I calculated the electron affinity, minimum direct gap and ionisation energy of 8 films that contain sulfur with LDA, using VASP 6.6.1, and the values are collected in the table below. The structures themselves come from an earlier relaxation with PBE.

| crystal | crystal structure | film | electron affinity (eV) | minimum direct gap (eV) | ionisation energy (eV) |
|---|---|---|---|---|---|
| CdS(110) | zinc blende | 18.8 Å | 5.05 | 1.135 | 6.182 |
| ZnCd2SeS2(11-20) | P3m1 | 8.3 Å | 4.62 | 1.533 | 6.148 |
| Cd3SeS2(11-20) | P3m1 | 6.4 Å | 4.54 | 1.506 | 6.045 |
| Zn2CdSe2S(010) | Cm | 6.1 Å | 4.31 | 1.683 | 5.993 |
| Ge2TeS(010) | Cm | 8.1 Å | 4.29 | 1.083 | 5.167 |
| Ge5Te4S(010) | Cm | 8.3 Å | 4.30 | 0.860 | 5.060 |
| Pb2SeS(11-20) | R-3m | 4.3 Å | 3.50 | 1.758 | 5.055 |
| SnPbTeS(11-20) | R3m | 11.0 Å | 4.24 | 0.703 | 4.718 |

Of all the crystals here, CdS(110) has the largest electron affinity, 5.05 eV, and Pb2SeS(11-20) the smallest electron affinity, 3.50 eV. There is a loose tendency for crystals with a larger electron affinity to have a higher ionisation energy too. I'd point out Ge5Te4S(010) and Ge2TeS(010) as a counterexample. Ge5Te4S(010) has an electron affinity of 4.30 eV and Ge2TeS(010) one of 4.29 eV, while their ionisation energies are 5.060 eV and 5.167 eV, so the ionisation energy of Ge5Te4S(010) is lower. I averaged the electron affinity separately: 4.63 eV for the 4 crystals that contain cadmium, and 4.08 eV for the rest.